For 8 point defects in crystals that contain selenium, the table reports the defect formation energy, maximum shift of a host atom and outward shift of the neighbours. These are calculated values: UPET was used with PET-MAD-S 1.6 throughout.

| crystal | crystal structure | defect | defect formation energy (eV) | max. shift of a host atom (Å) | mean outward shift of neighbours (Å) |
|---|---|---|---|---|---|
| Pb3SeS2 | Immm | Pb-on-Se antisite, cell of 30 atoms | 2.99 | 0.094 | 0.003 |
| Cu6SeS5 | P3m1 | Cu vacancy (site 1 of 6), cell of 35 atoms | 1.04 | 0.099 | 0.061 |
| CdPb3Te2Se2 | R-3m | Te-on-Se antisite, cell of 32 atoms | 0.42 | 0.128 | 0.094 |
| Cu2ZnSnSe4 | I-4 | Cu-on-Sn antisite, cell of 32 atoms | 1.22 | 0.174 | -0.171 |
| Mg5ZnCdSe7 | Imm2 | Mg vacancy (site 3 of 5), cell of 27 atoms | 4.34 | 0.202 | 0.063 |
| ZnCdTeSe | P3m1 | Cd vacancy, cell of 35 atoms | 2.90 | 0.224 | -0.216 |
| Pb3TeSe2 | P2/m | Se vacancy (site 3 of 3), cell of 23 atoms | 2.46 | 0.248 | -0.139 |
| Ge3SnTe2Se2 | Pm | Te-on-Se antisite (3-fold site), cell of 32 atoms | 0.40 | 0.334 | 0.096 |

The largest maximum shift of a host atom in the table belongs to the Te-on-Se antisite in Ge3SnTe2Se2, at 0.334 Å. The smallest belongs to the Pb-on-Se antisite in Pb3SeS2, at 0.094 Å. There is no clear connection between the defect formation energy and the maximum shift of a host atom among these crystals. For the 4 crystals in the table that contain tellurium, the maximum shift of a host atom averages 0.234 Å, while the remaining crystals average 0.142 Å.

The defects are neutral, and their energies are for atoms exchanged with the pure elements.